Density of states near the Fermi level, Fermi velocity and density of crystals that contain aluminium

Here we collect 11 crystals that contain aluminium. For each, the density of states near the Fermi level, Fermi velocity and density were calculated with PBE, using VASP 6.6.1.

```
crystal      structure  DOS within 0.2 eV of the Fermi level (states/eV per atom)  mean Fermi velocity (×10⁵ m/s)  density (g/cm³)
Al3Cu             C2/m                                                       0.35                           10.90              4.0
TiAlSb2          P-4m2                                                       0.93                            1.59              4.2
La2AlCu         P4/mmm                                                       0.87                            3.21              5.9
Al2NiMo        Heusler                                                       0.84                            4.00              6.3
ScAlAu    half-Heusler                                                       1.28                            2.21              7.0
TiAlAgRu         I-4m2                                                       0.69                            3.33              7.7
Al2Pt           P4/mmm                                                       0.43                            8.15              7.7
TiAlIr            P3m1                                                       1.05                            2.54              9.6
Al2CoIr        Heusler                                                       0.42                            3.38              9.9
AlCo2W         Heusler                                                       1.04                            2.16             10.8
TaAlAgRu         I-4m2                                                       0.97                            3.16             10.8
```

There is a general tendency for the Fermi velocity to be lower in crystals whose density of states near the Fermi level is higher. Compare TiAlIr with TiAlSb2. Although the density of states near the Fermi level of TiAlIr (1.05 states/eV per atom) is higher than that of TiAlSb2 (0.93 states/eV per atom), the Fermi velocity of TiAlIr (2.54 ×10⁵ m/s) is higher than that of TiAlSb2 (1.59 ×10⁵ m/s).